# Band gaps of crystals that contain caesium

The rows hold 16 crystals that contain caesium. Their band gaps are calculated values, obtained with WC in Quantum ESPRESSO 7.5. PBEsol was used for the relaxation that preceded these calculations. Mean atomic mass comes from the formula alone, not from the calculations.

| crystal | band gap (eV) | mean atomic mass (u) |
|---|---|---|
| Cs2PdI6 (Fm-3m) | 0.00 | 125.96 |
| Cs2Rb2NCl (Pm) | 0.00 | 81.04 |
| Cs2GeSnBr4Cl2 (Pmmm) | 0.00 | 84.77 |
| Cs2GeSnBr6 (P4/mmm) | 0.00 | 93.66 |
| Cs2Rb2IN (Pm) | 0.00 | 96.28 |
| Cs2GeSnCl6 (P4/mmm) | 0.21 | 66.99 |
| Cs2GeSnBrCl5 (Pmmm) | 0.25 | 71.43 |
| CsKAgBiI5Br (Imm2) | 0.62 | 120.33 |
| CsKAgBiI4Br2 (I-4m2) | 0.68 | 115.63 |
| Cs2GePbI6 (Fm-3m) | 0.75 | 130.71 |
| CsKAgBiI2Br4 (I-4m2) | 0.79 | 106.23 |
| Cs2GePbBr6 (Fm-3m) | 0.88 | 102.51 |
| Cs2GePbCl6 (Fm-3m) | 1.21 | 75.84 |
| Cs2ZrI6 (Fm-3m) | 1.63 | 124.27 |
| Cs2SeBr6 (Fm-3m) | 1.73 | 91.58 |
| CsO (P-62m) | 1.96 | 74.45 |

In this table the band gap neither rises nor falls with the mean atomic mass in any clear way. Replacing one element by the next in its group gives Cs2GePbCl6 1.21 eV, Cs2GePbBr6 0.88 eV, Cs2GePbI6 0.75 eV. The band gap decreases each time. Of the crystals, 4 contain tin. Their mean band gap is 0.11 eV, against 0.85 eV for the others. The mean atomic mass of Cs2PdI6 is 125.96 u, that of Cs2ZrI6 is 124.27 u, nearly the same. The band gap is 0.00 eV for Cs2PdI6 but 1.63 eV for Cs2ZrI6.